We calculated the gap between filled and empty levels and maximum shift of a host atom of 13 point defects in crystals that contain hydrogen with PBEsol, using VASP 6.6.1, and collect the values below.

| crystal | crystal structure | defect | gap between filled and empty levels (eV) | max. shift of a host atom (Å) |
|---|---|---|---|---|
| K4NiPtH4 | P4/mmm | K vacancy (5-fold site), cell of 29 atoms | 0.000 | 0.910 |
| SrLiTiH6 | F-43m | Li vacancy, cell of 35 atoms | 0.000 | 0.149 |
| CdGeH2O4 | Pm | H vacancy (site 2 of 2), cell of 31 atoms | 0.000 | 0.196 |
| Sr2MgH6 | P-3m1 | Sr vacancy, cell of 26 atoms | 0.000 | 0.318 |
| NaCaSiHO4 | P2_1 | Na interstitial, cell of 33 atoms | 0.000 | 1.267 |
| Ca2AsH | P4/mmm | As vacancy, cell of 31 atoms | 0.000 | 0.077 |
| Si3H | – | H vacancy, sheet, cell of 31 atoms | 0.276 | 0.056 |
| NaH2N | Fddd | H vacancy, cell of 31 atoms | 0.437 | 0.822 |
| LiH2N | I-4 | N vacancy, cell of 31 atoms | 0.476 | 1.317 |
| CaH12Br2O6 | P321 | Br interstitial, cell of 43 atoms | 0.499 | 2.800 |
| LiAlH4 | I4_1/a | Al-on-Li antisite, cell of 60 atoms | 1.000 | 0.193 |
| Ba2H3NO6 | P-62m | O vacancy (3-fold site), cell of 23 atoms | 2.636 | 0.191 |
| CsKH2F4 | I422 | Cs-on-K antisite, +1.6% biaxial strain in the (001) plane, cell of 32 atoms | 6.647 | 0.200 |

In these data, the gap between filled and empty levels does not follow the maximum shift of a host atom in any clear way. Averaged over the 3 crystals that contain calcium, the maximum shift of a host atom is 1.381 Å. The remaining crystals average 0.435 Å. The maximum shift of a host atom spans from 0.056 Å for the H vacancy in Si3H to 2.800 Å for the Br interstitial in CaH12Br2O6.